# Longitudinal speed of sound, elastic constant C44, Poisson's ratio and mean nearest-neighbour distance of crystals of space group Im-3

Listed here are 9 crystals of space group Im-3 with their longitudinal speed of sound, elastic constant C44, Poisson's ratio and mean nearest-neighbour distance. The values come from calculations with PET-OMat-S, run in UPET 0.3.1.

```
crystal	longitudinal speed of sound (km/s)	C44 (GPa)	Poisson's ratio	mean nearest-neighbour distance (Å)
Ga12Mo	1.8	6.26	0.13	2.79
IrP3	6.6	102.32	0.24	2.27
IrAs3	5.0	70.80	0.24	2.48
NaCo4Sb12	4.4	38.98	0.25	2.61
IrSb3	4.4	46.41	0.27	2.65
IrBi3	3.3	29.94	0.29	2.75
NaNi4Sb12	4.0	23.19	0.33	2.65
NbGa12	3.6	17.88	0.38	2.83
CaCu4Sb12	3.4	10.78	0.39	2.75
```

Crystals with a higher longitudinal speed of sound tend to have a smaller mean nearest-neighbour distance. Against the trend, NbGa12 combines a higher longitudinal speed of sound than IrBi3 (3.6 km/s versus 3.3 km/s) with a larger mean nearest-neighbour distance (2.83 Å versus 2.75 Å). The mean nearest-neighbour distance ranges from 2.27 Å for IrP3 to 2.83 Å for NbGa12.